Calculated elastic constant C33, elastic constant C12 and longitudinal speed of sound of crystals that contain copper

We calculated the elastic constant C33, elastic constant C12 and longitudinal speed of sound of 16 crystals that contain copper with PET-MAD-S 1.6 in UPET 0.3.1 and give the results in the table.

```
crystal             C33 (GPa)  C12 (GPa)  longitudinal speed of sound (km/s)
InCuO2 (P6_3/mmc)         332      77.41                               5.348
InCuO2 (R-3m)             333      77.46                               5.346
CuH2 (rutile)             278      53.36                               5.183
MgCu7Se2S6 (P3m1)         122      71.51                               4.845
Cu2Ir (CdI2 type)         270     134.05                               4.630
Mg2Cu4Se3S3 (P3m1)        112      53.79                               4.574
CaZn3Cu2 (P6/mmm)         135      43.47                               4.472
TaCu3S4 (I-42m)           100      74.27                               4.432
Ba2Cu2AsP (P-6m2)          92      29.77                               4.259
NaHfCuN2 (P-4m2)           91     100.60                               4.185
In2CuSbS2 (I-4m2)          65      33.84                               4.023
Cu4SbAs (P4mm)            176      71.52                               3.987
Cu2AgAsSe4 (I-42m)         70      56.66                               3.846
MgCu2SnTe4 (I-4)           58      38.77                               3.545
ScCuTe2 (I-42d)            51      43.32                               3.397
MgCu2PbTe4 (I-4)           51      37.11                               3.179
```

The 3 crystals that contain indium have a mean elastic constant C33 of 243 GPa, the others one of 124 GPa. Sorting by elastic constant C33 roughly sorts by longitudinal speed of sound as well, in the same direction. Cu4SbAs and TaCu3S4 go the other way. Although the elastic constant C33 of Cu4SbAs is higher (176 GPa versus 100 GPa), its longitudinal speed of sound of 3.987 km/s is lower than the 4.432 km/s found for TaCu3S4.